This table collects 7 crystals of three elements together with their transverse speed of sound, maximum zone-centre phonon frequency without LO shift, Young's modulus and bulk modulus. The values come from calculations with MACE-MPA-0, run in MACE.

| crystal | structure | transverse speed of sound (km/s) | max. phonon at Γ, no LO shift (cm⁻¹) | Young's modulus (GPa) | bulk modulus (GPa) |
|---|---|---|---|---|---|
| CaLu2S4 | spinel | 1.76 | 325 | 40.79 | 60.2 |
| CoCu2Ag | Pmmm | 1.85 | 216 | 86.60 | 118.4 |
| TaNbW2 | P4/mmm | 2.42 | 221 | 247.49 | 283.8 |
| Al4NiPt | I422 | 2.82 | 315 | 139.57 | 136.0 |
| Mg4ZnSe5 | C2/m | 2.96 | 255 | 98.09 | 63.2 |
| Nb2PtSi2 | Immm | 3.22 | 437 | 262.10 | 250.9 |
| B4PN3 | P-43m | 5.70 | 842 | 267.10 | 222.0 |

- Crystals with a higher Young's modulus mostly have a higher bulk modulus as well.
- Here is one case that does not fit: the Young's modulus is 267.10 GPa for B4PN3 and 247.49 GPa for TaNbW2, while the bulk modulus is 222.0 GPa for B4PN3 and 283.8 GPa for TaNbW2, so B4PN3 has the lower bulk modulus of the two.
- The bulk modulus runs from 60.2 GPa for CaLu2S4 up to 283.8 GPa for TaNbW2.